The band gaps of crystals that contain oxygen

We calculated the band gaps of 12 crystals that contain oxygen with optB88-vdW in SIESTA, and the results are listed below. All calculations start from crystal structures relaxed with PBEsol. The mean atomic mass is fixed by the formula, so it is not a calculated result like the rest.

```
crystal                    band gap (eV)  mean atomic mass (u)
Bi2SeO2 (I4/mmm)                    0.51                105.79
NaLaPb2O6 (P4/mmm)                  0.00                 67.23
AlRuBi2O6 (P4/mmm)                  0.00                 64.20
Ba2ZrHfO6 (Fm-3m)                   3.36                 64.04
LaInO3 (cubic perovskite)           2.17                 60.35
RbLiTa2O6 (R32)                     2.28                 55.03
YScHf2O7 (C2)                       4.58                 54.80
TaGaO4 (I4_1/amd)                   3.69                 52.44
Li2TaNbO6 (R-3)                     2.80                 38.37
ZrGeO4 (I4_1/a)                     3.86                 37.98
Ca2Ti2MnO8 (C2/m)                   1.84                 27.60
CaLi2SiO4 (P3_121)                  5.04                 18.25
```

The band gap and the mean atomic mass mostly pull in opposite directions here: a larger band gap usually comes with a lower mean atomic mass. Not all crystals follow this pattern. The band gap is larger for Ba2ZrHfO6 (3.36 eV) than for Ca2Ti2MnO8 (1.84 eV), whereas the mean atomic mass of Ba2ZrHfO6 (64.04 u) is higher than that of Ca2Ti2MnO8 (27.60 u). Comparing YScHf2O7 with Li2TaNbO6 gives a further exception. Although YScHf2O7 has the larger band gap of the two (4.58 eV versus 2.80 eV), its mean atomic mass is higher: 54.80 u for YScHf2O7 and 38.37 u for Li2TaNbO6.